Minimum optical phonon frequency and volume per atom in crystals that contain iron, computed values

Below are 11 crystals that contain iron. We calculated their minimum optical phonon frequency and volume per atom with MACE-MPA-0, using MACE. The mean atomic mass does not come from the calculations. You can get it from the formula alone.

| crystal | structure | mean atomic mass (u) | min. optical phonon at Γ (cm⁻¹) | volume per atom (Å³) |
|---|---|---|---|---|
| FeCoNi6 | Pmm2 | 58.4 | 138.78 | 11.04 |
| NbFeO4 | Cmmm | 35.5 | -105.00 | 11.54 |
| Fe3Ni6Si2Ge | P-3m1 | 54.0 | 43.92 | 11.68 |
| MnFeCo2 | P4/mmm | 57.2 | 180.88 | 11.73 |
| FeP2 | Pnnm | 39.3 | 205.99 | 12.58 |
| FeSi2 | P4/mmm | 37.3 | 228.82 | 12.65 |
| La2ScFeO6 | P4/mmm | 47.5 | -131.43 | 12.84 |
| Fe2CoNi2Pt3 | Pmm2 | 109.2 | 89.13 | 13.23 |
| GaFe4Os2Sn | Amm2 | 99.0 | 51.39 | 13.76 |
| MnFe4Pd5 | P2/m | 81.0 | 80.88 | 14.23 |
| MnFe5Ge2Sn2 | Cm | 71.7 | 75.91 | 15.08 |

La2ScFeO6 has the lowest minimum optical phonon frequency of all entries. FeSi2 has the highest minimum optical phonon frequency. In this table, volume per atom and minimum optical phonon frequency show no clear relation. The volume per atom of NbFeO4 is 11.54 Å³. That of Fe3Ni6Si2Ge is 11.68 Å³, almost the same. Still, their minimum optical phonon frequency values differ clearly: -105.00 cm⁻¹ and 43.92 cm⁻¹. Look at the sign of each phonon frequency. The program prints an imaginary frequency as a negative value. Such a value shows that the structure is not stable in this form.